Calculated layer spacing, effective electron mass and effective hole mass of sheets that contain selenium

The table lists 8 sheets that contain selenium with their layer spacing, effective electron mass and effective hole mass. We calculate all values with LDA in CP2K.

<table>
<tr><th>crystal</th><th>form</th><th>layer spacing (Å)</th><th>electron mass (mₑ)</th><th>hole mass (mₑ)</th></tr>
<tr><td>SnSeS</td><td>5 layers</td><td>5.75</td><td>0.34</td><td>1.144</td></tr>
<tr><td>SnSe2</td><td>2 layers</td><td>5.86</td><td>0.29</td><td>0.286</td></tr>
<tr><td>InSe</td><td>3 layers</td><td>8.23</td><td>0.13</td><td>1.437</td></tr>
<tr><td>Sb2Te2Se</td><td>2 layers</td><td>9.67</td><td>0.09</td><td>0.188</td></tr>
<tr><td>Ga2TeSe</td><td>2 layers</td><td>8.04</td><td>0.13</td><td>1.270</td></tr>
<tr><td>GaInSe2</td><td>4 layers</td><td>8.12</td><td>0.13</td><td>1.383</td></tr>
<tr><td>MoSe2</td><td>5 layers</td><td>6.38</td><td>0.55</td><td>0.770</td></tr>
<tr><td>Ga4Se3S</td><td>2 layers</td><td>7.82</td><td>0.17</td><td>2.408</td></tr>
</table>

The table shows a trend. The effective electron mass is usually smaller in crystals whose layer spacing is larger. SnSeS has a layer spacing of 5.75 Å and an effective electron mass of 0.34 mₑ. MoSe2 has a larger layer spacing, 6.38 Å. Its effective electron mass, 0.55 mₑ, is nonetheless larger. This pair goes against the trend. SnSeS shows the smallest layer spacing, 5.75 Å. Sb2Te2Se shows the largest, 9.67 Å.